Below you will find 15 crystals of space group P2/m, together with their net spin moment per atom and band gap on the k-point mesh. These numbers were calculated using VASP 6.6.1 and PBE+U. A gap below 0.1 eV counts as zero.

| crystal | net moment per atom (μB) | gap on the k-point mesh (eV) |
|---|---|---|
| Co11CuO16 | 0.1 | 0.00 |
| GdPdSi3 | 0.0 | 0.00 |
| Cr3NiAg4O8 | 0.6 | 0.00 |
| GdNiSi2Ge | 0.0 | 0.00 |
| Mn4PtO5 | 0.0 | 0.00 |
| Ba2Fe3O5 | 0.0 | 1.17 |
| Fe3Pb2O5 | 0.0 | 1.81 |
| EuGa2P2 | 1.4 | 0.37 |
| GdNiSi3 | 0.0 | 0.00 |
| Gd4In5Co2 | 2.5 | 0.00 |
| Ba4CrPb3O12 | 0.1 | 0.28 |
| Na4Mn7CoO16 | 0.9 | 0.50 |
| RbCr2F7 | 0.0 | 3.54 |
| Rb5GdMo4O16 | 0.3 | 4.09 |
| Na5Ni9O16 | 0.2 | 0.11 |

In this table, the band gap on the k-point mesh and the net spin moment per atom show no clear relation to each other.

Bear in mind that these calculations cannot show whether every one of these crystals can be made. Some of them exist only on paper.